The table below gives the electron affinity, ionisation energy and mean nearest-neighbour distance of 8 films that contain oxygen, as calculated with r2SCAN in the unnamed code.

| crystal | crystal structure | film | electron affinity (eV) | ionisation energy (eV) | mean nearest-neighbour distance (Å) |
|---|---|---|---|---|---|
| Ba2SnPbO6(100) | I4/m | 5.9 Å | 3.938 | 5.44 | 2.136 |
| In2Ge2O7(110) | C2/m | 10.5 Å | 5.356 | 7.73 | 1.820 |
| GeSnO4(001) | P2_1/c | 7.7 Å | 5.820 | 7.53 | 1.856 |
| AlInO3(11-20) | R3c | 10.4 Å | 4.383 | 6.83 | 1.906 |
| LiGeBO4(100) | I-4 | 4.5 Å | 4.638 | 7.47 | 1.563 |
| TaGaO4(001) | P2/c | 12.4 Å | 3.682 | 7.18 | 1.902 |
| BaZrO3(100) | I4/mcm | 6.0 Å | 0.872 | 4.95 | 2.120 |
| K2O(110) | antifluorite | 11.2 Å | 1.101 | 2.52 | 2.682 |

The mean nearest-neighbour distance ranges from 1.563 Å for LiGeBO4(100) to 2.682 Å for K2O(110). A tendency can be seen for the ionisation energy to be lower where the mean nearest-neighbour distance is larger. Against this tendency, Ba2SnPbO6(100) has a larger mean nearest-neighbour distance than BaZrO3(100) (2.136 Å against 2.120 Å) and still a higher ionisation energy (5.44 eV against 4.95 eV).